**Results for films that contain sodium: ionisation energy, electron affinity, surface energy and band gap**

This table gives the ionisation energy, electron affinity, surface energy and band gap of 11 films that contain sodium. The values are results of calculations with PBEsol in Quantum ESPRESSO 7.5.

| crystal | crystal structure | film | ionisation energy (eV) | electron affinity (eV) | surface energy (J/m²) | band gap (eV) |
|---|---|---|---|---|---|---|
| K4NaCl5(001) | I4/m | 12.3 Å | 6.269 | 1.29 | 0.1 | 4.983 |
| Na2PS3(110) | C2/m | 11.1 Å | 4.976 | 2.17 | 0.2 | 2.805 |
| NaAgH2F4(010) | C2/m | 3.5 Å | 6.194 | 2.97 | 0.2 | 3.228 |
| Na5Br2Cl3(100) | C2/m | 9.1 Å | 6.401 | 2.04 | 0.2 | 4.359 |
| Na3AlGeSe(010) | Ima2 | 13.8 Å | 2.651 | 2.18 | 0.3 | 0.471 |
| NaHO(010) | P2_1/m | 6.7 Å | 4.154 | 1.46 | 0.4 | 2.697 |
| Na2SO4(010) | Fddd | 9.8 Å | 6.595 | 2.12 | 0.4 | 4.475 |
| BaNaP(10-10) | P-62m | 20.4 Å | 2.344 | 1.76 | 0.6 | 0.580 |
| NaNbO3(10-11) | R-3 | 4.4 Å | 6.525 | 2.63 | 0.6 | 3.893 |
| NaMgF3(100) | Pnma | 11.0 Å | 8.102 | 2.18 | 0.7 | 5.922 |
| NaAlO2(11-20) | R-3m | 5.7 Å | 5.655 | 1.99 | 1.4 | 3.663 |

The surface energy spans a range from 0.1 J/m² for K4NaCl5(001) to 1.4 J/m² for NaAlO2(11-20). In this table, the surface energy and the ionisation energy show no clear relation. The mean surface energy is 0.7 J/m² among the 4 crystals that contain oxygen. It is 0.3 J/m² among all other entries.